### Table of band gaps for crystals of two elements

Listed are 9 crystals of two elements with their band gaps, as calculated in Elk 10.4.9 with PBE+SOC. These calculations used structures relaxed previously with PBEsol. Mean atomic masses were taken from the formulas and were not a result of the calculations.

```
crystal    structure  band gap (eV)  mean atomic mass (u)
BaH2        fluorite           1.35                  46.4
RbH        rock salt           2.90                  43.2
CsBi2    cubic Laves           0.00                 183.6
In2Tl         P6/mmm           0.00                 144.7
WO3        ReO3 type           0.44                  58.0
ZnTe        wurtzite           1.06                  96.5
RbI        rock salt           3.63                 106.2
AlCo       CsCl type           0.00                  43.0
MnZn       CsCl type           0.00                  60.2
```

No clear relation between band gap and mean atomic mass was found in this table.